With SCAN+rVV10 in VASP, the minimum direct gap and electron affinity were calculated for 8 films that contain oxygen, and the table collects the results. The calculations start from structures relaxed earlier with HSE06.

```
crystal           crystal structure    film  minimum direct gap (eV)  electron affinity (eV)
Ca2PtO4(100)                   Pbam  11.4 Å                     0.76                    3.77
LaBiO4(001)                    C2/c  10.3 Å                     1.25                    4.77
CaSnO3(11-20)                   R-3  11.0 Å                     2.85                    3.71
GeO2(101)                  P4_12_12  12.3 Å                     3.75                    5.10
TaGaO4(001)                    P2/c  12.4 Å                     3.45                    3.79
Bi2SeO6(110)                   Ccce   8.0 Å                     3.00                    3.98
Sr2ScBiO6(11-20)                R-3  11.6 Å                     1.78                    4.45
ZnGeO3(001)                    Pnma  10.0 Å                     2.05                    5.46
```

The minimum direct gap does not follow the electron affinity in any clear way here.